Crystals that contain sodium: calculated formation energy, band gap and effective hole mass

The table lists the formation energy, band gap and effective hole mass of 7 crystals that contain sodium, calculated with PBEsol in Quantum ESPRESSO. The mean atomic mass is not a calculated result but follows directly from the formula.

| crystal | structure | formation energy (eV/atom) | mean atomic mass (u) | band gap (eV) | hole mass (mₑ) |
|---|---|---|---|---|---|
| Na4TlBrCl4 | R-3m | −1.6368 | 51.8 | 3.40 | 4.153 |
| NaGaSi2O6 | C2/c | −2.5378 | 24.5 | 4.40 | 2.971 |
| NaLi3TiSe4 | P-43m | −1.1585 | 45.3 | 2.17 | 1.491 |
| NaScZr2O6 | I-42m | −3.1096 | 34.6 | 3.11 | 1.261 |
| Na3As2PI2 | Fmm2 | −0.5003 | 62.9 | 1.09 | 0.827 |
| NaCu3O2 | R-3m | −0.6233 | 40.9 | 1.34 | 0.740 |
| Na3As2PBr2 | Fmm2 | −0.6117 | 51.2 | 0.63 | 0.604 |

The effective hole mass is largest for Na4TlBrCl4, at 4.153 mₑ, and smallest for Na3As2PBr2, at 0.604 mₑ. The effective hole mass and the band gap tend to go up and down together across the table. NaGaSi2O6 does not follow this pattern: its band gap is larger than that of Na4TlBrCl4 (4.40 eV against 3.40 eV), yet its effective hole mass is smaller (2.971 mₑ against 4.153 mₑ).